### The shear modulus, formation energy, Poisson's ratio and transverse speed of sound of crystals that contain palladium

The table collects calculated shear modulus, formation energy, Poisson's ratio and transverse speed of sound for 16 crystals that contain palladium. The method was PET-OMat-S, and the program UPET.

```
crystal     structure  shear modulus (GPa)  formation energy (eV/atom)  Poisson's ratio  transverse speed of sound (km/s)
InAu2Pd        P4/mmm                 25.9                     −0.2924           0.4017                               1.3
Pd4PtRuBi6        R-3                 24.5                     −0.1598           0.3759                               1.4
Na2PdAs2         Cmcm                 10.1                     −0.4229           0.3211                               1.5
In4CoPd        P4/mmm                 19.5                     −0.1536           0.3847                               1.5
AgPdSn         I4/mmm                 27.8                     −0.2658           0.3617                               1.7
Fe6PdPt        P4/mmm                 35.8                     −0.0082           0.3701                               1.9
NiPd2Pt2           Cm                 55.9                     −0.0335           0.3679                               1.9
Sr2PdPt3         R-3m                 43.9                     −0.8135           0.3146                               1.9
PdPtSiGe         P2_1                 40.4                     −0.4057           0.3143                               2.0
NiPd2IrSi2       P3m1                 43.9                     −0.4962           0.3665                               2.1
MnFePd2        P4/mmm                 47.7                     −0.0979           0.3309                               2.3
Ni3PdSi8        Pm-3m                 26.6                     −0.3019           0.4096                               2.3
NiPd          WC type                 55.0                      0.0839           0.3604                               2.3
MnCoNi3Pd3      P-4m2                 69.4                     −0.0365           0.3050                               2.7
PdIr4            C2/m                158.2                      0.0537           0.2656                               2.8
Co10NiPd         P3m1                 89.6                      0.0317           0.2649                               3.1
```

- No crystal in the table exceeds PdIr4 in shear modulus, which reaches 158.2 GPa there, and none falls below Na2PdAs2, at 10.1 GPa.
- As a rule, though not always, the crystals whose shear modulus is higher are also those whose transverse speed of sound is higher.
- An exception is NiPd2Pt2: its shear modulus is higher than that of Ni3PdSi8 (55.9 GPa against 26.6 GPa), yet its transverse speed of sound is lower (1.9 km/s against 2.3 km/s).